Listed below are 6 crystals of space group R3m that contain iodine together with their lattice parameter a and minimum direct gap. These quantities were computed with optB88-vdW, and the calculations were run in CP2K 2026.2. Unlike the other quantities, the mean atomic mass is determined by the formula alone and was not calculated.

```
crystal,mean atomic mass (u),a (Å),minimum direct gap (eV)
SrPbSbI,136,4.676,1.4
PbIBr,138,4.578,2.4
SrPbAsI,124,4.466,1.5
SrPbPI,113,4.370,1.6
YAgI2F2,81,4.250,0.7
LiYI2F2,65,4.175,1.4
```

The lattice parameter a ranges from 4.175 Å for LiYI2F2 to 4.676 Å for SrPbSbI. The mean atomic mass and the lattice parameter a vary largely in the same direction: a higher mean atomic mass usually coincides with a larger lattice parameter a. One deviation concerns PbIBr and SrPbSbI. The mean atomic mass is higher for PbIBr, at 138 u against 136 u, but the lattice parameter a of PbIBr, 4.578 Å, is smaller than that of SrPbSbI, 4.676 Å. Among the crystals in the table, 3 contain strontium. Their mean lattice parameter a is 4.504 Å, compared with 4.334 Å for the remainder.